This page gives calculated densities of states near the Fermi level for 13 crystals of three elements. The calculations were done in Quantum ESPRESSO at the PBE+D3 level. Before these calculations, all structures were relaxed with PBEsol. Keep in mind that the mean atomic mass is worked out from the formula alone.

| crystal | structure | mean atomic mass (u) | DOS within 0.2 eV of the Fermi level (states/eV per atom) |
|---|---|---|---|
| InH2F | P4/mmm | 34.0 | 0.07 |
| Si2GeC | Pm | 35.2 | 0.07 |
| Si4GeC3 | Amm2 | 27.6 | 0.10 |
| GeSn4C3 | Amm2 | 72.9 | 0.11 |
| GePb4C3 | Amm2 | 117.2 | 0.19 |
| In2AsN | P3m1 | 79.6 | 0.19 |
| SrAl2In2 | Imm2 | 74.2 | 0.25 |
| BaAl2In2 | Imm2 | 84.2 | 0.27 |
| Cu2AgAu | Pmm2 | 108.0 | 0.28 |
| Li2Sn2C3 | R3m | 41.0 | 0.33 |
| ZnCuS2 | C2/m | 48.3 | 0.33 |
| CuAuSn2 | Pmma | 124.5 | 0.35 |
| SiPbSb2 | R3m | 119.7 | 0.41 |

Averaged over the 4 crystals that contain germanium, the density of states near the Fermi level is 0.12 states/eV per atom. For the rest it is 0.28 states/eV per atom. On the whole, the density of states near the Fermi level and the mean atomic mass go up together: a higher density of states near the Fermi level tends to come with a higher mean atomic mass. Li2Sn2C3 and GePb4C3 go the other way. Although the density of states near the Fermi level of Li2Sn2C3 (0.33 states/eV per atom) is higher than that of GePb4C3 (0.19 states/eV per atom), the mean atomic mass of Li2Sn2C3 (41.0 u) is lower than that of GePb4C3 (117.2 u).